The table holds calculated lattice parameter a and maximum zone-centre phonon frequency without LO shift for 6 crystals of space group P3 that contain carbon. The method was SevenNet-l3i5, and the program was SevenNet 0.13.0. The mean atomic mass needs no calculation of the crystal. The formula is enough.

```
crystal,mean atomic mass (u),a (Å),"max. phonon at Γ, no LO shift (cm⁻¹)"
Si3CO8,19,4.77,1250.5
Ta3V3C2N,82,5.22,637.1
Ta2NbC3,82,5.29,743.6
Ta3Mo3C2N,97,5.32,522.4
Hf3Ta3C2N,124,5.53,495.1
Ta3W3C2N,126,5.28,556.7
```

Crystals with a larger lattice parameter a mostly have a lower maximum zone-centre phonon frequency without LO shift. The trend has exceptions. One is Ta2NbC3. Its lattice parameter a is 5.29 Å, above the 5.22 Å of Ta3V3C2N. But its maximum zone-centre phonon frequency without LO shift, 743.6 cm⁻¹, is higher than the 637.1 cm⁻¹ of Ta3V3C2N. Hf3Ta3C2N has the largest lattice parameter a in the table, 5.53 Å. The smallest lattice parameter a belongs to Si3CO8, with 4.77 Å.